For this comparison I took 12 crystals that contain rhodium and calculated their Fermi velocity, product of resistivity and mean free path, volume per atom and Drude plasma energy with PBEsol, using VASP.

```
crystal            mean Fermi velocity (×10⁵ m/s)  resistivity × mean free path (×10⁻¹⁶ Ω m²)  volume per atom (Å³)  Drude plasma energy (eV)
PtRh3 (I4/mmm)                                4.1                                         3.5                  13.9                       9.0
Pt2Rh (CdI2 type)                             3.7                                         3.6                  14.5                       8.2
PtRh (P4/nmm)                                 3.5                                         4.3                  14.3                       7.6
Cu2PtRh (I4/mmm)                              2.5                                         5.9                  12.9                       5.5
CuRh (Pmmn)                                   2.4                                         6.5                  12.6                       5.1
Co2NiRh (P3m1)                                2.8                                         6.7                  11.4                       5.8
AlRh2Ir (P4/mmm)                              3.7                                         6.9                  13.6                       5.9
Cu2Rh (Immm)                                  3.1                                         7.3                  12.2                       5.6
AlNiRhRu (F-43m)                              2.2                                         7.7                  12.6                       4.2
LiAl2Rh (Heusler)                             8.2                                         8.3                  13.4                       7.2
AlCo2Rh (Immm)                                2.4                                         8.6                  11.9                       4.8
TiAlCoRh (Pmmm)                               2.9                                        11.9                  13.0                       4.0
```

Of all the crystals in the table, LiAl2Rh has the highest Fermi velocity, 8.2 ×10⁵ m/s. The lowest Fermi velocity, 2.2 ×10⁵ m/s, belongs to AlNiRhRu. Crystals with a higher Fermi velocity mostly turn out to have a higher Drude plasma energy as well. TiAlCoRh and CuRh break the pattern. With 2.9 ×10⁵ m/s, TiAlCoRh has the higher Fermi velocity (against 2.4 ×10⁵ m/s for CuRh), while its Drude plasma energy of 4.0 eV is lower than the 5.1 eV of CuRh.